## Computed values of Debye temperature and longitudinal speed of sound for crystals that contain germanium

The table below contains 15 crystals that contain germanium, together with their Debye temperature and longitudinal speed of sound as calculated in MACE with MACE-MPA-0.

```json
[
  {"crystal": "ZnCdGe2O4 (Cm)", "elastic Debye temperature (K)": 182.1, "longitudinal speed of sound (km/s)": 2.523},
  {"crystal": "GePb3C2 (C222_1)", "elastic Debye temperature (K)": 195.4, "longitudinal speed of sound (km/s)": 3.215},
  {"crystal": "Ge3SnTe4 (C2/m)", "elastic Debye temperature (K)": 228.0, "longitudinal speed of sound (km/s)": 3.625},
  {"crystal": "SiGePbC (P3m1)", "elastic Debye temperature (K)": 215.7, "longitudinal speed of sound (km/s)": 3.734},
  {"crystal": "YMn6GeSn5 (P-6m2)", "elastic Debye temperature (K)": 347.9, "longitudinal speed of sound (km/s)": 4.398},
  {"crystal": "GeSn3C2 (Imm2)", "elastic Debye temperature (K)": 290.3, "longitudinal speed of sound (km/s)": 4.704},
  {"crystal": "GeCO4 (Cc)", "elastic Debye temperature (K)": 384.2, "longitudinal speed of sound (km/s)": 4.891},
  {"crystal": "Si2GeSnPbC3 (Pm)", "elastic Debye temperature (K)": 338.4, "longitudinal speed of sound (km/s)": 5.005},
  {"crystal": "Li4SiGeS6 (Cm)", "elastic Debye temperature (K)": 331.3, "longitudinal speed of sound (km/s)": 5.011},
  {"crystal": "ZrTa2NbSi3Ge (Pm)", "elastic Debye temperature (K)": 355.4, "longitudinal speed of sound (km/s)": 5.153},
  {"crystal": "Si3Ge2SnC2 (Cm)", "elastic Debye temperature (K)": 350.9, "longitudinal speed of sound (km/s)": 5.366},
  {"crystal": "Zn2SiGeP4 (Pc)", "elastic Debye temperature (K)": 402.8, "longitudinal speed of sound (km/s)": 6.053},
  {"crystal": "Ti2TaSi4Ge2 (C222)", "elastic Debye temperature (K)": 567.2, "longitudinal speed of sound (km/s)": 7.071},
  {"crystal": "SiGe4C5 (Cm)", "elastic Debye temperature (K)": 592.4, "longitudinal speed of sound (km/s)": 7.363},
  {"crystal": "MgGeN2 (I-42d)", "elastic Debye temperature (K)": 620.3, "longitudinal speed of sound (km/s)": 7.683}
]
```

The longitudinal speed of sound is highest for MgGeN2, at 7.683 km/s, and lowest for ZnCdGe2O4, at 2.523 km/s. As a general tendency, the Debye temperature is higher where the longitudinal speed of sound is higher. The tendency does not hold for every pair. For Li4SiGeS6, the longitudinal speed of sound is higher than for YMn6GeSn5 (5.011 km/s and 4.398 km/s), but the Debye temperature is lower (331.3 K and 347.9 K). Averaged over the 3 crystals that contain lead, the longitudinal speed of sound is 3.985 km/s. For the remaining crystals the mean is 5.320 km/s.